### A data brief on films with (110) faces: work function and density of states near the Fermi level

The work function and density of states near the Fermi level shown for the following 19 films with (110) faces were obtained by calculation, with PBE as the method and CP2K 2026.2 as the code. The structures used here come from an earlier relaxation with PBEsol.

| crystal | crystal structure | film | work function (eV) | DOS within 0.2 eV of the Fermi level (states/eV per atom) |
|---|---|---|---|---|
| PtRh(110) | P4/mmm | 5.8 Å | 5.4 | 1.803 |
| Ti(110) | fcc | 17.2 Å | 3.1 | 1.581 |
| ScHfCu2(110) | P4/mmm | 9.0 Å | 3.8 | 1.066 |
| TiMoN(110) | I4_1md | 5.9 Å | 3.5 | 0.952 |
| MgRh(110) | CsCl type | 8.7 Å | 4.3 | 0.913 |
| AuPt(110) | P4/mmm | 9.9 Å | 5.6 | 0.907 |
| TiRu(110) | CsCl type | 8.6 Å | 4.6 | 0.718 |
| CoNiSiGe(110) | Pmm2 | 6.7 Å | 4.7 | 0.704 |
| Nb2CN(110) | P4/mmm | 4.4 Å | 3.3 | 0.604 |
| NbO(110) | Pm-3m | 13.8 Å | 3.3 | 0.557 |
| SnSb(110) | rock salt | 17.2 Å | 4.4 | 0.518 |
| Li(110) | bcc | 9.7 Å | 3.2 | 0.511 |
| LuSe(110) | rock salt | 7.8 Å | 3.1 | 0.509 |
| Nb6C5(110) | C2/m | 9.0 Å | 3.2 | 0.495 |
| TiAlNiRu(110) | P4mm | 8.6 Å | 4.6 | 0.484 |
| TiIrSi2(110) | Pmc2_1 | 8.9 Å | 4.9 | 0.456 |
| TiN(110) | rock salt | 13.4 Å | 3.1 | 0.413 |
| W6C5(110) | C2/m | 13.1 Å | 4.3 | 0.387 |
| AlPt(110) | – | 13 Å, Al at the surface | 4.9 | 0.363 |

Across these entries, the work function and the density of states near the Fermi level vary without an evident pattern between them. The 3 crystals that contain platinum have a mean work function of 5.3 eV, while the others have a mean of 3.8 eV.